Calculated Young's modulus, Debye temperature, density and Poisson's ratio of crystals of space group C2 that contain tellurium

The table lists the Young's modulus, Debye temperature, density and Poisson's ratio of 10 crystals of space group C2 that contain tellurium, calculated with Stillinger-Weber in LAMMPS.

```
crystal         Young's modulus (GPa)  elastic Debye temperature (K)  density (g/cm³)  Poisson's ratio
Zn2Cd4TeS5                      93.32                         312.74            4.902             0.26
Zn6TeSe3S2                      87.07                         303.23            4.977             0.31
Zn6Te5Se                        62.71                         227.38            5.610             0.33
Cd2HgTeSeS                      61.73                         209.27            6.419             0.30
Zn2Cd4Te4SeS                    60.76                         218.83            5.665             0.30
Hg6TeS5                         58.97                         188.12            7.824             0.34
Hg6TeSe3S2                      52.04                         170.65            8.089             0.34
ZnCd6Hg3Te8Se2                  51.71                         182.17            6.541             0.31
Zn3Cd4HgTe8                     51.34                         188.13            6.106             0.32
ZnCd4Hg3Te8                     47.44                         170.05            6.697             0.32
```

Where the Debye temperature is higher, the density tends to be lower. Cd2HgTeSeS goes against this: its Debye temperature is higher than that of Zn3Cd4HgTe8 (209.27 K against 188.13 K), yet its density is higher (6.419 g/cm³ against 6.106 g/cm³). The 6 crystals that contain mercury average 184.73 K in Debye temperature, the others 265.55 K. The Debye temperature is highest for Zn2Cd4TeS5, at 312.74 K, and lowest for ZnCd4Hg3Te8, at 170.05 K. Similar in Debye temperature, at 188.12 K and 188.13 K, Hg6TeS5 and Zn3Cd4HgTe8 differ clearly in density, at 7.824 g/cm³ and 6.106 g/cm³.

Whether every crystal here can be made is not shown by such calculations, and some exist only on paper.